**Computed elastic constant C44, lattice parameter a and longitudinal speed of sound of crystals with the cubic perovskite structure**

Using UPET with PET-OMAD-S, we calculated the elastic constant C44, lattice parameter a and longitudinal speed of sound of 9 crystals with the cubic perovskite structure. Here are the numbers.

```json
[
  {"crystal": "CaNbO3", "C44 (GPa)": 31.73, "a (Å)": 3.98, "longitudinal speed of sound (km/s)": 7.59},
  {"crystal": "BaNbO3", "C44 (GPa)": 76.16, "a (Å)": 4.08, "longitudinal speed of sound (km/s)": 6.64},
  {"crystal": "GeSnO3", "C44 (GPa)": 51.44, "a (Å)": 4.01, "longitudinal speed of sound (km/s)": 6.48},
  {"crystal": "HfPbO3", "C44 (GPa)": 67.61, "a (Å)": 4.11, "longitudinal speed of sound (km/s)": 5.28},
  {"crystal": "CsCaF3", "C44 (GPa)": 24.51, "a (Å)": 4.49, "longitudinal speed of sound (km/s)": 4.68},
  {"crystal": "CsPbCl3", "C44 (GPa)": 4.56, "a (Å)": 5.62, "longitudinal speed of sound (km/s)": 3.03},
  {"crystal": "CsPbBr3", "C44 (GPa)": 2.65, "a (Å)": 5.87, "longitudinal speed of sound (km/s)": 2.51},
  {"crystal": "RbSnI3", "C44 (GPa)": 2.21, "a (Å)": 6.11, "longitudinal speed of sound (km/s)": 2.33},
  {"crystal": "CsPbI3", "C44 (GPa)": 2.73, "a (Å)": 6.24, "longitudinal speed of sound (km/s)": 2.28}
]
```

The highest longitudinal speed of sound in the table belongs to CaNbO3 (7.59 km/s), and the lowest to CsPbI3 (2.28 km/s). On the whole, the longitudinal speed of sound goes down as the lattice parameter a goes up: where the lattice parameter a is larger, the longitudinal speed of sound is mostly lower.

One exception is BaNbO3 compared with GeSnO3: BaNbO3 has the larger lattice parameter a of the two (4.08 Å against 4.01 Å), yet its longitudinal speed of sound is higher (6.64 km/s against 6.48 km/s). The series CsPbCl3 3.03 km/s, CsPbBr3 2.51 km/s, CsPbI3 2.28 km/s differs in one element only, taken further down the same group each time. The longitudinal speed of sound goes down at each step.